Crystals that contain arsenic: band gap and minimum optical phonon frequency

Using VASP 6.6.1 with r2SCAN, we calculated the band gap and minimum optical phonon frequency for 10 crystals that contain arsenic. The table shows what came out.

```
crystal   structure  band gap (eV)  min. optical phonon at Γ (cm⁻¹)
InFeAsN        P3m1           0.00                            27.38
SiSnAs2       I-42d           0.00                            48.22
SrCd2As2      P-3m1           0.65                            61.54
In4AsP3       P-43m           0.78                            62.74
GaInAsP      Pmn2_1           0.94                            65.27
BaFe2As2     I4/mmm           0.00                            91.99
CaBe2As2      P-3m1           0.97                            93.97
Al4As3P       P-43m           1.69                           108.78
AlInAsN        Pmm2           0.00                           115.09
TaAs         I4_1md           0.00                           123.65
```

The mean band gap is 1.14 eV for the 3 crystals that contain phosphorus and 0.23 eV for those that do not. Sorting by minimum optical phonon frequency leaves the band gap without a clear pattern.